Overview of volume per atom, degree of spin polarisation near the Fermi level, maximum atomic spin moment and density of states near the Fermi level in crystals of space group I4/mmm

The values of volume per atom, degree of spin polarisation near the Fermi level, maximum atomic spin moment and density of states near the Fermi level shown here for 18 crystals of space group I4/mmm come from PBEsol calculations carried out in VASP.

| crystal | volume per atom (Å³) | degree of spin polarisation (%) | max. spin moment of an atom (μB) | DOS within 0.2 eV of the Fermi level (states/eV per atom) |
|---|---|---|---|---|
| RuGe2 | 14.76 | 20 | 0.224 | 0.93 |
| TiAg3 | 16.44 | 14 | 0.345 | 0.80 |
| Ce2BiO2 | 20.16 | 89 | 0.536 | 2.00 |
| Mn2TlS2 | 17.19 | 36 | 0.727 | 0.81 |
| TlCo2Se2 | 18.84 | 19 | 0.728 | 0.76 |
| Hf2VN3 | 10.61 | 27 | 0.821 | 0.50 |
| Nb4VN5 | 10.16 | 16 | 0.979 | 0.55 |
| CoPb2N2 | 16.65 | 37 | 1.686 | 0.71 |
| V2SeO2 | 12.13 | 50 | 1.778 | 0.49 |
| Mn3Ga | 11.95 | 50 | 2.598 | 0.86 |
| Fe2Pt | 12.72 | 64 | 2.699 | 0.93 |
| Fe2NiPt5 | 13.81 | 53 | 3.113 | 1.08 |
| NdAu2Sn2 | 23.80 | 77 | 3.209 | 1.45 |
| Ba2Fe2Se2OF2 | 18.29 | 54 | 3.382 | 0.41 |
| SmCo2Ge2 | 15.87 | 73 | 5.373 | 2.04 |
| SmFe2Pb2 | 21.67 | 72 | 5.468 | 2.44 |
| Eu2CuO4 | 12.62 | 92 | 6.018 | 1.16 |
| Gd2AsO2 | 18.22 | 3 | 6.772 | 0.17 |

Broadly speaking, crystals whose degree of spin polarisation near the Fermi level is higher mostly have a higher density of states near the Fermi level too. Comparing Ba2Fe2Se2OF2 and RuGe2 shows an exception. The degree of spin polarisation near the Fermi level is higher for Ba2Fe2Se2OF2 (54 %) than for RuGe2 (20 %). The density of states near the Fermi level, however, is lower for Ba2Fe2Se2OF2 (0.41 states/eV per atom) than for RuGe2 (0.93 states/eV per atom). The 3 crystals that contain vanadium have a mean density of states near the Fermi level of 0.51 states/eV per atom, compared with 1.10 states/eV per atom for the rest.